### Calculated density of states near the Fermi level and Fermi velocity of crystals that contain carbon

The density of states near the Fermi level and Fermi velocity listed here for 8 crystals that contain carbon are calculated values (r2SCAN, Quantum ESPRESSO). The calculations use structures relaxed previously with PBE. The mean atomic mass is not a calculated result but follows from the formula.

| crystal | mean atomic mass (u) | DOS within 0.2 eV of the Fermi level (states/eV per atom) | mean Fermi velocity (×10⁵ m/s) |
|---|---|---|---|
| CrFeCN (P3m1) | 33.5 | 0.80 | 3.22 |
| NbSiC2 (P3m1) | 36.3 | 0.57 | 2.99 |
| VMoC2 (P4/mmm) | 42.7 | 0.54 | 5.60 |
| VC (rock salt) | 31.5 | 0.53 | 4.97 |
| WC (zinc blende) | 97.9 | 0.53 | 4.23 |
| Nb2SiC (P4/mmm) | 56.5 | 0.50 | 6.08 |
| SiC (WC type) | 20.0 | 0.27 | 11.49 |
| WC (WC type) | 97.9 | 0.15 | 5.43 |

The highest Fermi velocity belongs to SiC, at 11.49 ×10⁵ m/s, and the lowest Fermi velocity to NbSiC2, at 2.99 ×10⁵ m/s. On the whole, the density of states near the Fermi level is lower for crystals whose Fermi velocity is higher. Not every pair fits. Although the Fermi velocity of Nb2SiC is higher than that of WC (WC type) (6.08 ×10⁵ m/s, 5.43 ×10⁵ m/s), its density of states near the Fermi level, 0.50 states/eV per atom, is higher than the 0.15 states/eV per atom of WC (WC type).